# Computed density and mean nearest-neighbour distance of crystals of space group P4mm that contain nickel

Listed here are 10 crystals of space group P4mm that contain nickel with their density and mean nearest-neighbour distance. These are calculated values, obtained with r2SCAN in VASP, not measurements.

| crystal | density (g/cm³) | mean nearest-neighbour distance (Å) |
|---|---|---|
| NiCuPtMo9 | 11.046 | 2.73 |
| Al7NiPt2Ru4 | 9.273 | 2.55 |
| TiTaNbNi9 | 9.873 | 2.55 |
| MnNi9PdPt | 10.520 | 2.52 |
| Al5Ni3CuRu | 6.412 | 2.51 |
| Al5Ni3CuIr | 7.636 | 2.51 |
| Al5Ni3CuRh | 6.461 | 2.50 |
| Al2NiCu | 5.765 | 2.46 |
| CoNiSiSn | 8.028 | 2.36 |
| Mg2Co3Ni3C2 | 6.657 | 2.02 |

Among these crystals the mean nearest-neighbour distance is largest for NiCuPtMo9 and smallest for Mg2Co3Ni3C2, with values of 2.73 Å and 2.02 Å. Broadly, the density follows the mean nearest-neighbour distance: a larger mean nearest-neighbour distance mostly goes with a higher density. One exception is Al5Ni3CuRu. Its mean nearest-neighbour distance is larger than that of CoNiSiSn (2.51 Å against 2.36 Å), yet its density is lower (6.412 g/cm³ against 8.028 g/cm³). A similar mean nearest-neighbour distance does not guarantee a similar density. For MnNi9PdPt and Al5Ni3CuRu the mean nearest-neighbour distance is 2.52 Å and 2.51 Å, while the density is 10.520 g/cm³ and 6.412 g/cm³.

It should be kept in mind that not every crystal listed here is known to be makeable. Some have so far been studied only in calculations.